Calculated change in volume per atom and distance to the site's neighbours of point defects in crystals that contain molybdenum

The table below lists the change in volume per atom and distance to the site's neighbours of 9 point defects in crystals that contain molybdenum, which we calculate with r2SCAN+D3(BJ) in GPAW.

```json
[
  {"crystal": "Mo2Se3S", "crystal structure": "P3m1", "defect": "P-doped, cell of 24 atoms", "change in volume (%)": -0.728, "mean distance to neighbours (Å)": 2.408},
  {"crystal": "TiMoS4", "crystal structure": "P-6m2", "defect": "25% Nb", "change in volume (%)": 0.420, "mean distance to neighbours (Å)": 2.433},
  {"crystal": "WMoS4", "crystal structure": "P-6m2", "defect": "Sc-doped, cell of 24 atoms", "change in volume (%)": 2.250, "mean distance to neighbours (Å)": 2.484},
  {"crystal": "MoS2", "crystal structure": "P6_3/mmc", "defect": "25% Hf", "change in volume (%)": 5.477, "mean distance to neighbours (Å)": 2.487},
  {"crystal": "TiMoSe4", "crystal structure": "P-6m2", "defect": "25% Nb", "change in volume (%)": 0.175, "mean distance to neighbours (Å)": 2.564},
  {"crystal": "Mo4SeS7", "crystal structure": "P3m1", "defect": "14.3% As", "change in volume (%)": 0.748, "mean distance to neighbours (Å)": 2.618},
  {"crystal": "WMoTe4", "crystal structure": "Pmn2_1", "defect": "12.5% As", "change in volume (%)": -3.800, "mean distance to neighbours (Å)": 2.642},
  {"crystal": "Mo2TeSeS2", "crystal structure": "P3m1", "defect": "Bi-doped, cell of 24 atoms", "change in volume (%)": 0.118, "mean distance to neighbours (Å)": 2.866},
  {"crystal": "WMoSe2S2", "crystal structure": "P3m1", "defect": "25% Sb", "change in volume (%)": 1.658, "mean distance to neighbours (Å)": 2.870}
]
```

The change in volume per atom ranges from -3.800 % for WMoTe4 with 12.5% As to 5.477 % for MoS2 with 25% Hf. Across the table, the distance to the site's neighbours gives no clear indication of the change in volume per atom.